The following table contains calculated mean nearest-neighbour distance and elastic constant C13 for 11 crystals of space group P4/nmm. All calculations used MACE-MPA-0 and were run in MACE 0.3.16.

| crystal | mean nearest-neighbour distance (Å) | C13 (GPa) |
|---|---|---|
| VAu | 2.635 | 134 |
| TiVN | 2.002 | 124 |
| CoCu | 2.473 | 119 |
| Zn3SiO5 | 1.812 | 115 |
| ZrPtGe2 | 2.727 | 95 |
| CoAg | 2.577 | 95 |
| PdMoGe | 2.524 | 87 |
| CaGa2CdPd | 2.733 | 50 |
| LaPdBiSb | 3.024 | 44 |
| LaMgBiSb | 3.155 | 26 |
| BaMgPCl | 2.669 | 25 |

The values of mean nearest-neighbour distance span the interval between 1.812 Å, for Zn3SiO5, and 3.155 Å, for LaMgBiSb. As a rule, though not in every case, the mean nearest-neighbour distance is smaller for crystals whose elastic constant C13 is higher.

A comparison of VAu and Zn3SiO5 runs against this tendency. VAu has the higher elastic constant C13 of the two (134 GPa against 115 GPa), while its mean nearest-neighbour distance (2.635 Å) is larger than that of Zn3SiO5 (1.812 Å). The same departure from the trend is seen for CaGa2CdPd and BaMgPCl: the elastic constant C13 is higher for CaGa2CdPd (50 GPa) than for BaMgPCl (25 GPa), but the mean nearest-neighbour distance of CaGa2CdPd (2.733 Å) is larger than that of BaMgPCl (2.669 Å). It should be borne in mind that these calculations give no indication of whether every crystal listed can be synthesised. Some are known only as hypothetical structures.